Data on crystals of space group I-4m2: transverse speed of sound, elastic constant C13, elastic constant C12 and elastic constant C33

Listed here are 19 crystals of space group I-4m2 with their transverse speed of sound, elastic constant C13, elastic constant C12 and elastic constant C33. All values were calculated with Stillinger-Weber in LAMMPS.

```
crystal     transverse speed of sound (km/s)  C13 (GPa)  C12 (GPa)  C33 (GPa)
Zn4HgS5                                2.040      62.92         55      102.2
Hg5Se4S                                1.555      44.63         36       74.2
Zn5Se4S                                2.435      55.11         45      104.3
Zn5Te4Se                               2.059      46.70         39       83.2
Hg3TeS2                                1.500      49.17         41       77.5
Hg5TeSe4                               1.447      40.80         33       67.1
Hg5Te3Se2                              1.389      37.91         31       61.3
Zn2HgS3                                1.986      62.00         53      100.5
Cd5Te4Se                               1.917      33.39         25       67.3
Cd3SeS2                                2.703      37.52         26      100.4
Zn2HgSe2S                              2.105      57.52         46      101.5
ZnCd2Se2S                              2.492      40.00         30       93.9
Zn3Te2Se                               2.217      51.54         43       90.7
CdHg4S5                                1.956      53.18         41       95.5
Zn5TeSe2S2                             2.491      65.07         55      106.4
Zn3Te2S                                2.358      58.44         51       92.9
Zn5Te3Se2                              2.295      53.94         45       94.9
Cd4HgS5                                2.640      41.86         29      104.7
Hg3SeS2                                1.675      51.08         41       84.1
```

Where the elastic constant C33 is higher, the transverse speed of sound is in most cases higher too. Compared with ZnCd2Se2S, Zn4HgS5 has the higher elastic constant C33 (102.2 GPa against 93.9 GPa), but its transverse speed of sound, 2.040 km/s, is lower than the 2.492 km/s of ZnCd2Se2S. Likewise, the pair of Zn2HgS3 and Zn3Te2S does not follow the pattern, since Zn2HgS3 has the higher elastic constant C33 (100.5 GPa against 92.9 GPa) while its transverse speed of sound (1.986 km/s) is lower than that of Zn3Te2S (2.358 km/s). At 2.703 km/s, the transverse speed of sound of Cd3SeS2 is the highest in the table, while Hg5Te3Se2 has the lowest, 1.389 km/s. A close match in elastic constant C33 does not mean a close match in transverse speed of sound: Zn2HgS3 and Cd3SeS2 have 100.5 GPa and 100.4 GPa, but 1.986 km/s and 2.703 km/s.